Below are calculated values of the densities of states near the Fermi level for 10 crystals of space group Pm. The method is RPBE, and the program is VASP 6.6.1. Before these calculations, the structures were relaxed with PBEsol. The mean atomic mass follows directly from the formula. No calculation is needed for it.

| crystal | DOS within 0.2 eV of the Fermi level (states/eV per atom) | mean atomic mass (u) |
|---|---|---|
| Si4GeC3 | 0.124 | 28 |
| Ni3PtSi4 | 0.269 | 60 |
| Ni3IrSi2Ge2 | 0.282 | 71 |
| Pd3PtGe4 | 0.290 | 101 |
| Ni3PtGe4 | 0.327 | 83 |
| Ni2Pt2SiGe3 | 0.360 | 94 |
| Hf2Ni2Si3Ge | 0.504 | 79 |
| Zr2Ni2Si3Ge | 0.557 | 57 |
| Ti2Ni2Si3Ge | 0.569 | 46 |
| CoRu | 1.338 | 80 |

The density of states near the Fermi level of CoRu is 1.338 states/eV per atom, the highest in the table. The density of states near the Fermi level of Si4GeC3 is 0.124 states/eV per atom, the lowest. No clear link between the mean atomic mass and the density of states near the Fermi level can be seen here. Consider Ti2Ni2Si3Ge 0.569 states/eV per atom, Zr2Ni2Si3Ge 0.557 states/eV per atom, Hf2Ni2Si3Ge 0.504 states/eV per atom. Only one element changes, going down its group. The density of states near the Fermi level drops each time. The mean atomic mass is almost equal for Hf2Ni2Si3Ge (79 u) and CoRu (80 u). The density of states near the Fermi level, however, is 0.504 states/eV per atom for Hf2Ni2Si3Ge and 1.338 states/eV per atom for CoRu.